**Point defects in crystals that contain tantalum and their calculated distance to the site's neighbours and change in volume per atom**

The table below gives the distance to the site's neighbours and change in volume per atom of 13 point defects in crystals that contain tantalum. I calculated all values with SevenNet-l3i5 in SevenNet.

| crystal | crystal structure | defect | mean distance to neighbours (Å) | change in volume (%) |
|---|---|---|---|---|
| HfTa2C3 | P-3m1 | W-doped, cell of 24 atoms | 2.23 | -1.46 |
| TaNb7N8 | Pmm2 | 7.14% V | 2.18 | -0.71 |
| Sc3Ta3Al2N2 | Amm2 | Zn-doped, cell of 30 atoms | 3.01 | -0.25 |
| Ta3Sn | Pm-3n | 12.5% In | 3.00 | 0.14 |
| Ta2NbC3 | P-6m2 | B-doped, cell of 36 atoms | 2.20 | 0.59 |
| HfTaNbC3 | P3m1 | Zr-doped, cell of 24 atoms | 2.30 | 1.19 |
| TaNbV2O10 | P4 | 10% N | 1.67 | 1.25 |
| Ti2Ta2NbC5 | R3m | 20% B | 2.28 | 1.66 |
| TiTaSi4 | Amm2 | Sn-doped, cell of 30 atoms | 2.69 | 2.05 |
| YScTa2O8 | P2 | 12.5% F | 2.26 | 2.55 |
| Ta2W3Si8Ge2 | Fmm2 | 25% Bi | 2.78 | 2.63 |
| Ta4VC5 | R-3m | 6.67% P | 2.45 | 2.69 |
| TaNbN2 | P-6m2 | 25% F | 2.58 | 26.79 |

I find no clear connection between the distance to the site's neighbours and the change in volume per atom of these crystals. At 26.79 %, the change in volume per atom of TaNbN2 with 25% F is the largest in the set. The smallest change in volume per atom belongs to W-doped HfTa2C3, with -1.46 %.